**Results for crystals with the cubic perovskite structure that contain oxygen: density and band gap**

For this part of the work we calculated the density and band gap of 7 crystals with the cubic perovskite structure that contain oxygen, using optPBE-vdW as implemented in VASP, and the results are collected in the table below.

```
crystal,density (g/cm³),band gap (eV)
BaSnO3,6.89,0.433
BaZrO3,6.05,3.231
SiPbO3,8.89,1.334
BaSiO3,6.31,1.182
SrSiO3,5.36,2.485
LiTaO3,6.27,2.363
KTaO3,6.79,2.148
```

In most cases, the crystals whose band gap is larger are those whose density is lower. The comparison between BaZrO3 and SrSiO3 runs the other way. Although the band gap of BaZrO3 is larger, at 3.231 eV against 2.485 eV, its density is higher, at 6.05 g/cm³ against 5.36 g/cm³. The density ranges from 5.36 g/cm³ for SrSiO3 up to 8.89 g/cm³ for SiPbO3.